### Computed change in volume per atom and maximum gap near the Fermi level of point defects in crystals that contain tungsten

For 20 point defects in crystals that contain tungsten, the change in volume per atom and maximum gap near the Fermi level given here were computed with PBE+D3(BJ), using VASP.

\begin{tabular}{lrrrr}
\hline
crystal & crystal structure & defect & change in volume (\%) & max. gap near the Fermi level (eV) \\
\hline
W4Se3S5 & Pm & 12.5\% In & 3.19 & 0.34 \\
WMoSe2S2 & P3m1 & Bi-doped, cell of 36 atoms & 1.31 & 0.42 \\
W3MoS8 & Pmm2 & Nb-doped, cell of 24 atoms & 0.32 & 0.60 \\
WMoSe4 & P-6m2 & P-doped, −1.6\% biaxial strain in the (0001) plane, cell of 24 atoms & -1.62 & 0.50 \\
WMoTe2S2 & P-6m2 & Nb-doped, cell of 24 atoms & 0.06 & 0.38 \\
W4Se5S3 & P3m1 & Ta-doped, cell of 36 atoms & 0.41 & 0.64 \\
WMoSe3S & P3m1 & Cl-doped, cell of 24 atoms & -1.06 & 0.56 \\
W2SeS3 & P3m1 & 8.33\% V & -0.75 & 0.60 \\
W3MoTe4Se4 & Pmm2 & As-doped, cell of 24 atoms & -2.24 & 0.35 \\
WMo3S8 & P-6m2 & Nb-doped, cell of 48 atoms & 0.10 & 0.40 \\
W2TeSe3 & P3m1 & As-doped, cell of 24 atoms & -1.40 & 0.71 \\
WMoO4 & P-6m2 & 6.25\% F, −1\% biaxial strain in the (0001) plane & 0.47 & 0.69 \\
WMo3TeSe7 & Cm & As-doped, cell of 24 atoms & -1.09 & 0.38 \\
WMoSeS3 & Pm & P-doped, cell of 24 atoms & -1.65 & 0.46 \\
W2Mo2Se3S5 & P3m1 & 11.1\% I & 0.84 & 0.41 \\
WSeS & P-6m2 & As-doped, cell of 24 atoms & -0.03 & 0.67 \\
W2Mo2Te3Se5 & P3m1 & Nb-doped, cell of 36 atoms & 0.29 & 0.21 \\
W2TeS3 & P3m1 & As-doped, cell of 24 atoms & -0.04 & 0.28 \\
W3MoSe7S & P3m1 & Br-doped, cell of 48 atoms & -0.03 & 0.55 \\
WS2 & R3m & Cl-doped, cell of 48 atoms & 0.09 & 0.86 \\
\hline
\end{tabular}

No consistent pattern links the maximum gap near the Fermi level to the change in volume per atom among these crystals. The 6 crystals that contain tellurium have a mean maximum gap near the Fermi level of 0.39 eV, while the remaining ones average 0.55 eV.